**Formation energy, mean nearest-neighbour distance and band gap of crystals of space group P2**

We calculated the formation energy, mean nearest-neighbour distance and band gap of 6 crystals of space group P2. The method was r2SCAN, and the program was VASP 6.6.1.

| crystal | formation energy (eV/atom) | mean nearest-neighbour distance (Å) | band gap (eV) |
|---|---|---|---|
| AgAu2PdSn16 | 0.01 | 2.85 | 0.0 |
| TaNbSi4 | -0.49 | 2.57 | 0.0 |
| Zr2HfTiO8 | -3.68 | 2.01 | 3.4 |
| GeSnO4 | -1.60 | 1.79 | 2.6 |
| Lu2TaNbO8 | -3.51 | 1.97 | 4.0 |
| HfTiTa2Si8 | -0.46 | 2.56 | 0.0 |

The formation energy ranges from -3.68 eV/atom for Zr2HfTiO8 to 0.01 eV/atom for AgAu2PdSn16. Crystals with a larger band gap mostly have a lower formation energy. There are exceptions. Among the departures from this tendency is Lu2TaNbO8. Its band gap of 4.0 eV exceeds the 3.4 eV of Zr2HfTiO8, whereas its formation energy (-3.51 eV/atom) is higher than the -3.68 eV/atom found for Zr2HfTiO8. Group the crystals that contain oxygen. There are 3 of them, with a mean formation energy of -2.93 eV/atom. The others average -0.31 eV/atom.